### Distance to the site's neighbours and change in volume per atom of lanthanum-doped crystals

The table below gives the distance to the site's neighbours and change in volume per atom of 13 lanthanum-doped crystals. All values come from r2SCAN calculations carried out in the unnamed plane-wave code.

```
crystal   crystal structure                      defect  mean distance to neighbours (Å)  change in volume (%)
ScTaO4                 C2/c  La-doped, cell of 24 atoms                           2.4290                  6.08
YB2C2                P4/mbm  La-doped, cell of 40 atoms                           2.7788                  1.90
YScInN3                P3m1  La-doped, cell of 36 atoms                           2.4686                  1.56
YB4                  P4/mbm  La-doped, cell of 40 atoms                           2.8545                  1.38
Pa                      fcc  La-doped, cell of 27 atoms                           3.3059                  0.58
ThOs2B2                Fddd  La-doped, cell of 30 atoms                           3.0371                  0.23
ThIr2           cubic Laves  La-doped, cell of 24 atoms                           3.2239                  0.16
SrCa5                  C2/m  La-doped, cell of 36 atoms                           3.9322                 −0.98
Ba6NO3F2               C2/m  La-doped, cell of 36 atoms                           2.5833                 −1.32
BaGa6Ir              P4/mmm  La-doped, cell of 32 atoms                           3.4099                 −1.62
Ba2SiTe4             P2_1/m  La-doped, cell of 28 atoms                           3.3909                 −1.94
Ba3P4                  Fdd2  La-doped, cell of 28 atoms                           3.1690                 −2.00
KHg2                   Imma  La-doped, cell of 24 atoms                           3.7554                 −3.67
```

La-doped SrCa5 shows the largest distance to the site's neighbours in the table (3.9322 Å), while La-doped ScTaO4 shows the smallest (2.4290 Å). Crystals with a larger change in volume per atom mostly have a smaller distance to the site's neighbours. One exception concerns La-doped Pa and La-doped Ba6NO3F2: La-doped Pa has the larger change in volume per atom, 0.58 % compared with −1.32 %, but its distance to the site's neighbours, 3.3059 Å, is larger than the 2.5833 Å of La-doped Ba6NO3F2. If we separate the 3 crystals that contain yttrium from the rest, their mean distance to the site's neighbours is 2.7006 Å, against 3.2237 Å for the remainder.